This table covers 8 point defects in crystals that contain germanium. Their substitution energy and maximum gap near the Fermi level come from PBEsol calculations run in GPAW 26.7.0.

| crystal | crystal structure | defect | substitution energy (eV) | max. gap near the Fermi level (eV) |
|---|---|---|---|---|
| Zn4GeSnO8 | F-43m | Al-doped, cell of 28 atoms | −3.00 | 0.725 |
| GeAsSe | – | Al-doped, sheet, cell of 24 atoms | 0.10 | 1.702 |
| SiGe | R-3m | P-doped, −1% biaxial strain in the (0001) plane, cell of 28 atoms | 0.21 | 0.217 |
| Si3Ge7 | Imm2 | P-doped, cell of 30 atoms | 0.47 | 0.329 |
| Ge2SnTe2Se | P3m1 | Sb-doped, cell of 24 atoms | 1.01 | 0.206 |
| Ge3N4 | I-43d | S-doped, cell of 28 atoms | 2.51 | 1.114 |
| Mg2GeSnO6 | R3 | Bi-doped, cell of 40 atoms | 3.54 | 1.434 |
| GeO2 | P4_2/mnm | N-doped, cell of 24 atoms | 4.32 | 0.656 |

The substitution energy and the maximum gap near the Fermi level vary here without an evident connection. The highest substitution energy in the table belongs to N-doped GeO2, at 4.32 eV, and the lowest to Al-doped Zn4GeSnO8, at −3.00 eV.